**Degrees of spin polarisation near the Fermi level of crystals of two elements**

The table below lists degrees of spin polarisation near the Fermi level for 12 crystals of two elements. These are calculated values, obtained with r2SCAN using the unnamed plane-wave code. The mean atomic mass column comes from the chemical formula alone, not from the calculations.

| crystal | structure | mean atomic mass (u) | degree of spin polarisation (%) |
|---|---|---|---|
| NdSe | rock salt | 112 | 80 |
| CrN | rock salt | 33 | 72 |
| Nd3Tl | Cu3Au type | 159 | 68 |
| NaNi2 | cubic Laves | 47 | 62 |
| Fe7Ru | Fm-3m | 61 | 54 |
| CrPt3 | Cu3Au type | 159 | 51 |
| Mn3Ge | Pm-3n | 59 | 48 |
| MnZn3 | Cu3Au type | 63 | 44 |
| MnGe2 | I4/mcm | 67 | 16 |
| CoRu | P3m1 | 80 | 12 |
| GdIr3 | Cu3Au type | 183 | 12 |
| FeGe2 | I4/mcm | 67 | 10 |

NdSe has the highest degree of spin polarisation near the Fermi level, at 80 %, while FeGe2 has the lowest, at 10 %. For these crystals, knowing the mean atomic mass does not help much in guessing the degree of spin polarisation near the Fermi level.